The lattice parameter a and maximum zone-centre phonon frequency without LO shift of crystals of space group P-4m2 that contain phosphorus

The following table contains the lattice parameter a and maximum zone-centre phonon frequency without LO shift of 10 crystals of space group P-4m2 that contain phosphorus. These values were obtained by calculation with LDA, run in SIESTA 5.4.2. The mean atomic mass given in the table was not a result of the calculations but followed from the chemical formula.

| crystal | a (Å) | mean atomic mass (u) | max. phonon at Γ, no LO shift (cm⁻¹) |
|---|---|---|---|
| B2PN | 2.8705 | 16.65 | 938.26 |
| GaBP2 | 3.4646 | 35.62 | 690.96 |
| InBP2 | 3.5503 | 46.89 | 651.02 |
| GaAlP2 | 3.8433 | 39.66 | 447.29 |
| LiIn3P2Te2 | 4.2530 | 83.57 | 377.98 |
| GaInP2 | 3.9794 | 61.62 | 346.72 |
| In3CuP2Te2 | 4.2412 | 90.64 | 313.45 |
| In3AuP2Te2 | 4.2953 | 107.32 | 307.59 |
| In2AsP | 4.2172 | 83.88 | 306.56 |
| Mg2PbP2 | 3.7122 | 63.55 | 268.88 |

No crystal in the table exceeded B2PN in maximum zone-centre phonon frequency without LO shift (938.26 cm⁻¹), and none fell below Mg2PbP2 (268.88 cm⁻¹). The maximum zone-centre phonon frequency without LO shift and the mean atomic mass generally moved in opposite directions: a higher maximum zone-centre phonon frequency without LO shift mostly went with a lower mean atomic mass.

One exception was In3CuP2Te2, whose maximum zone-centre phonon frequency without LO shift of 313.45 cm⁻¹ was higher than the 268.88 cm⁻¹ of Mg2PbP2, while its mean atomic mass, 90.64 u, was higher than that of Mg2PbP2, 63.55 u. Splitting the table gave a mean maximum zone-centre phonon frequency without LO shift of 760.08 cm⁻¹ for the 3 crystals that contain boron and of 338.35 cm⁻¹ for the others.